### Table of densities of states near the Fermi level for crystals of space group Pmc2_1

VASP was used with SCAN to calculate the densities of states near the Fermi level of 7 crystals of space group Pmc2_1. The table gives the results. The geometries were not relaxed in these runs. They had been relaxed with PBEsol before. Mean atomic mass depends only on the formula. It is not a result of the calculations.

| crystal | DOS within 0.2 eV of the Fermi level (states/eV per atom) | mean atomic mass (u) |
|---|---|---|
| CrRuAs2 | 0.46 | 75.73 |
| TiAl2Pt | 0.73 | 74.23 |
| TiAl2Rh | 0.80 | 51.19 |
| Pd2SiGe | 0.23 | 78.39 |
| FeCoB2 | 0.31 | 34.10 |
| ZrTiSi2 | 0.26 | 48.82 |
| CrCoAs2 | 0.35 | 65.19 |

TiAl2Rh has the highest density of states near the Fermi level in the table, at 0.80 states/eV per atom. Pd2SiGe has the lowest, at 0.23 states/eV per atom. The table shows no clear relation between the density of states near the Fermi level and the mean atomic mass. Averaged over the 3 crystals that contain titanium, the density of states near the Fermi level is 0.60 states/eV per atom. Averaged over the others, it is 0.34 states/eV per atom.